We calculated the distance to the site's neighbours and change in volume per atom of 17 point defects in crystals that contain sulfur with PBEsol, using VASP. The results are collected in the table.

| crystal | crystal structure | defect | mean distance to neighbours (Å) | change in volume (%) |
|---|---|---|---|---|
| Zn2BeCd3S6 | P3m1 | Al-doped, cell of 36 atoms | 2.2791 | -0.4 |
| ZnS | P6_3mc | Cu-doped, +1.6% biaxial strain in the (0001) plane, cell of 32 atoms | 2.2920 | -0.3 |
| MgZn3SeS3 | R3m | Cu-doped, cell of 32 atoms | 2.3046 | -0.8 |
| Al2CS | R3m | As-doped, cell of 28 atoms | 2.3887 | 1.3 |
| NiS | R3m | 6.67% Cu | 2.3939 | 0.8 |
| Cd6SeS5 | Cm | 10% As | 2.5818 | 0.9 |
| Cd6Te2Se3S | P3m1 | 16.7% Ga | 2.5851 | -1.0 |
| Zn2SeS | P3m1 | 25% Sb | 2.6141 | 2.1 |
| CdHgSeS | R3m | Bi-doped, cell of 28 atoms | 2.7913 | 2.8 |
| CdS | wurtzite | Bi-doped, cell of 36 atoms | 2.7977 | 2.2 |
| Cd5Se2S3 | R3m | 25% Sb | 2.8040 | 1.5 |
| Mg3Pb3SeS5 | P3m1 | Ga-doped, cell of 48 atoms | 2.8161 | -1.4 |
| NaS | P-62m | 8.33% Cl | 2.8175 | -0.4 |
| HfSO | P2_13 | P-doped, cell of 24 atoms | 2.9076 | 0.3 |
| Pb2SeS | R-3m | 25% P | 2.9094 | -1.5 |
| Na2Zn2S3 | P2_1/c | Pb-doped, cell of 28 atoms | 2.9405 | 0.6 |
| LaS2 | P2_1/c | Sb-doped, cell of 24 atoms | 3.1039 | 2.8 |

Of the crystals in the table, Sb-doped LaS2 has the largest distance to the site's neighbours (3.1039 Å) and Al-doped Zn2BeCd3S6 the smallest (2.2791 Å). In this table, the distance to the site's neighbours and the change in volume per atom show no clear relation. Averaged over the 5 crystals that contain zinc, the distance to the site's neighbours is 2.4861 Å. The remaining crystals give a mean of 2.7414 Å. Two crystals of nearly equal distance to the site's neighbours, Cd5Se2S3 with 25% Sb at 2.8040 Å and Ga-doped Mg3Pb3SeS5 at 2.8161 Å, have a clearly different change in volume per atom, namely 1.5 % and -1.4 %.